Here we look at 15 crystals of space group R3m that contain tellurium. For each one, PBE+D3(BJ) calculations in VASP 6.6.1 gave the formation energy and density shown in the table.

```
crystal       formation energy (eV/atom)  density (g/cm³)
GaAuTeSe                          -0.078             7.85
Tl2GePbTe2                         0.095             7.36
InBi2SbTe6                        -0.205             7.33
BiSb7Te12                         -0.140             6.80
BiSb3Te5S                         -0.167             6.79
BiSb3Te3Se3                       -0.225             6.79
As2Te2O                           -0.110             6.60
In2Sb2Te3Se3                      -0.297             6.46
As2Te2Se                          -0.040             6.38
In2TeSeS                          -0.411             6.05
AlSbTe2Se                         -0.318             5.98
AlInTeSe2                         -0.480             5.78
ZnSnTe2                           -0.199             5.70
Cd5Te3Se2                         -0.413             5.68
In4TeSeS2                         -0.451             5.22
```

Start with the extremes: the density is highest for GaAuTeSe, at 7.85 g/cm³, and lowest for In4TeSeS2, at 5.22 g/cm³. Where the formation energy is higher, the density is usually higher too. InBi2SbTe6 and As2Te2Se break the rule: As2Te2Se has a higher formation energy (-0.040 eV/atom against -0.205 eV/atom) and still a lower density (6.38 g/cm³ against 7.33 g/cm³).